### Calculated band gap and mean nearest-neighbour distance of crystals that contain oxygen

The table lists the band gap and mean nearest-neighbour distance of 9 crystals that contain oxygen, calculated with r2SCAN in the unnamed plane-wave code.

```
crystal              band gap (eV)  mean nearest-neighbour distance (Å)
Sr5CaNb2O8 (I4/mmm)           0.00                                2.426
Na3W4O12 (Im-3m)              0.00                                2.049
ZrGeO4 (P4/mmm)               0.00                                2.120
Ag2O (antifluorite)           0.00                                2.470
AlCd2AgO4 (I-42m)             0.28                                1.950
In2O3 (P-3m1)                 1.30                                2.156
NaLiCu2O2 (Immm)              1.71                                1.918
TeO3 (R-3c)                   1.96                                1.917
YTaO4 (P2_1)                  3.62                                2.034
```

Ag2O shows the largest mean nearest-neighbour distance in the table, 2.470 Å, while TeO3 shows the smallest, 1.917 Å. As a tendency, the band gap is smaller for the crystals with a larger mean nearest-neighbour distance. The tendency fails for In2O3 and Na3W4O12. Although In2O3 has the larger mean nearest-neighbour distance, 2.156 Å against 2.049 Å, its band gap of 1.30 eV is larger than the 0.00 eV of Na3W4O12. Na3W4O12 and YTaO4 have almost the same mean nearest-neighbour distance (2.049 Å and 2.034 Å) but clearly different band gap (0.00 eV and 3.62 eV).